Listed here are 17 crystals that contain germanium together with their minimum direct gaps, which were computed with GLLB-SC using GPAW. The calculations start from structures that had already been relaxed with PBEsol. The mean atomic mass listed in the table is not a result of the calculations but follows directly from the chemical formula.

| crystal | minimum direct gap (eV) | mean atomic mass (u) |
|---|---|---|
| Al2GeSnO6 (R3) | 2.972 | 34.13 |
| GeSnO4 (I4_1/a) | 3.257 | 42.56 |
| GeSn3O8 (C2/m) | 2.913 | 46.40 |
| K2BaGeO4 (I-4) | 6.746 | 44.02 |
| SiGe3 (P6_3mc) | 0.448 | 61.49 |
| Hf5GeN8 (Pm) | 2.811 | 76.94 |
| Si5Ge6Sn (Cm) | 0.814 | 57.91 |
| SiGe3 (P-4m2) | 0.873 | 61.49 |
| TiGeO4 (P6_3) | 6.974 | 30.75 |
| Si2GeN4 (Pm) | 5.856 | 26.40 |
| Hf2GeN4 (P2_1/m) | 3.086 | 69.38 |
| LiGeBO4 (I-4) | 8.037 | 22.05 |
| Si10Ge5Sn (P1) | 0.879 | 47.67 |
| SiGe (Cm) | 1.029 | 50.36 |
| Si4Ge5Sn (Cm) | 0.861 | 59.42 |
| Ge3N4 (P31c) | 3.753 | 39.13 |
| SiGe3C4 (P-43m) | 2.839 | 36.75 |

There is a general tendency for the mean atomic mass to be lower in crystals whose minimum direct gap is larger. This is not without exceptions. Hf2GeN4, whose minimum direct gap of 3.086 eV is larger than that of Si10Ge5Sn (0.879 eV), has a mean atomic mass of 69.38 u, which is higher than the 47.67 u of Si10Ge5Sn. Hf5GeN8 and SiGe3C4 have nearly the same minimum direct gap, 2.811 eV and 2.839 eV, but clearly different values of the mean atomic mass, 76.94 u and 36.75 u.